This table collects 7 crystals that contain tin together with their volume per atom and band gap. The values come from calculations with r2SCAN+D3(BJ), run in VASP. Unlike the other columns, the mean atomic mass is not calculated from the crystal structure but from the formula alone.

| crystal | structure | mean atomic mass (u) | volume per atom (Å³) | band gap (eV) |
|---|---|---|---|---|
| SnCl4 | P2/c | 52.1 | 26.56 | 2.924 |
| SnO2 | rutile | 50.2 | 12.06 | 1.806 |
| MgSn3O4 | P4mm | 55.6 | 17.30 | 1.165 |
| PtSn2Se5S | Cm | 95.5 | 24.59 | 1.152 |
| SnAsBr | P3m1 | 91.2 | 28.49 | 0.553 |
| PtSnTe2S2 | P2/m | 105.5 | 25.73 | 0.306 |
| SnTe2 | P6_3mc | 124.6 | 31.68 | 0.000 |

The largest band gap belongs to SnCl4 (2.924 eV), and the smallest to SnTe2 (0.000 eV). The mean atomic mass and the band gap tend to move in opposite directions: where the mean atomic mass is higher, the band gap is mostly smaller. SnCl4 and SnO2 go against this. With 52.1 u, SnCl4 has the higher mean atomic mass (for SnO2 it is 50.2 u), but the band gap of SnCl4, 2.924 eV, is larger than that of SnO2, 1.806 eV.